## Calculated band gap, ionisation energy and electron affinity of films with (11-20) faces

We report here the band gap, ionisation energy and electron affinity of 10 films with (11-20) faces. Each value comes from a PBE calculation run in SIESTA.

```
crystal          crystal structure                     film  band gap (eV)  ionisation energy (eV)  electron affinity (eV)
YScN2(11-20)                     –   8 Å, Sc at the surface            1.4                   2.701                    1.32
InN(11-20)                       –   7 Å, In at the surface            0.6                   5.345                    4.75
CuScO2(11-20)             P6_3/mmc                    6.5 Å            2.4                   4.455                    2.03
Al2InN3(11-20)                P3m1                    6.5 Å            1.3                   5.242                    3.96
ScAlN2(11-20)                 P3m1                    8.4 Å            2.2                   4.028                    1.79
Mg4CdS5(11-20)                 R3m                    8.1 Å            2.8                   6.061                    3.23
CdGe2Te3(11-20)                  –  13 Å, Cd at the surface            0.5                   4.462                    3.95
Cs4PBr(11-20)                 R-3m                    9.4 Å            0.3                   0.880                    0.61
Al2O3(11-20)                   R3m                    9.1 Å            3.2                   6.720                    3.50
BN(11-20)                 wurtzite                    5.1 Å            3.9                   6.581                    2.68
```

Of all entries, Cs4PBr(11-20) shows the smallest electron affinity, 0.61 eV, and InN(11-20) the largest, 4.75 eV. When the crystals are compared pairwise, the one with the larger electron affinity mostly has the higher ionisation energy too.

An exception is found in InN(11-20) and Al2O3(11-20). The electron affinity is 4.75 eV for InN(11-20) and 3.50 eV for Al2O3(11-20), so InN(11-20) has the larger electron affinity, while its ionisation energy, 5.345 eV, is lower than that of Al2O3(11-20), 6.720 eV. The 3 crystals that contain scandium have a mean electron affinity of 1.71 eV, the others one of 3.24 eV.